## Calculated formation energy, density and maximum zone-centre phonon frequency without LO shift of crystals of four elements

This table contains 11 crystals of four elements together with their formation energy, density and maximum zone-centre phonon frequency without LO shift, each calculated with SevenNet-0 as implemented in SevenNet.

| crystal | structure | formation energy (eV/atom) | density (g/cm³) | max. phonon at Γ, no LO shift (cm⁻¹) |
|---|---|---|---|---|
| ZrRuPb2O6 | C2/m | -1.7086 | 8.6 | 677.1 |
| NbSnPb2O6 | Pmm2 | -1.7100 | 7.3 | 762.0 |
| GaInCu2O4 | Imm2 | -1.2449 | 6.1 | 712.4 |
| Sr2LaTaO6 | P4/mmm | -2.8275 | 6.1 | 791.9 |
| MgPbSeS | R3m | -0.9012 | 6.0 | 214.9 |
| Mg2HfSnO6 | P4/mmm | -2.0873 | 5.5 | 840.4 |
| Al2InAsN4 | P-42m | -0.4395 | 4.8 | 630.0 |
| Sr2ZnPdO4 | P4/mmm | -1.6597 | 4.8 | 654.9 |
| SrCaTi2O6 | I-42m | -3.1704 | 4.5 | 779.5 |
| Na2CuSbO4 | P-6m2 | -1.1051 | 4.3 | 751.2 |
| InAsOF5 | C2/m | -1.9753 | 4.2 | 729.3 |

Among the listed crystals, the maximum zone-centre phonon frequency without LO shift is highest for Mg2HfSnO6 (840.4 cm⁻¹) and lowest for MgPbSeS (214.9 cm⁻¹). In general, the maximum zone-centre phonon frequency without LO shift is lower where the formation energy is higher. An exception is Na2CuSbO4: its formation energy is higher than that of ZrRuPb2O6 (-1.1051 eV/atom against -1.7086 eV/atom), yet its maximum zone-centre phonon frequency without LO shift is higher (751.2 cm⁻¹ against 677.1 cm⁻¹). Mg2HfSnO6 and SrCaTi2O6 also depart from the trend. Mg2HfSnO6 has the higher formation energy (-2.0873 eV/atom against -3.1704 eV/atom) but the higher maximum zone-centre phonon frequency without LO shift (840.4 cm⁻¹ against 779.5 cm⁻¹). Grouping the table by whether the crystals contain lead gives a mean maximum zone-centre phonon frequency without LO shift of 551.3 cm⁻¹ for those 3 crystals and 736.2 cm⁻¹ for the others.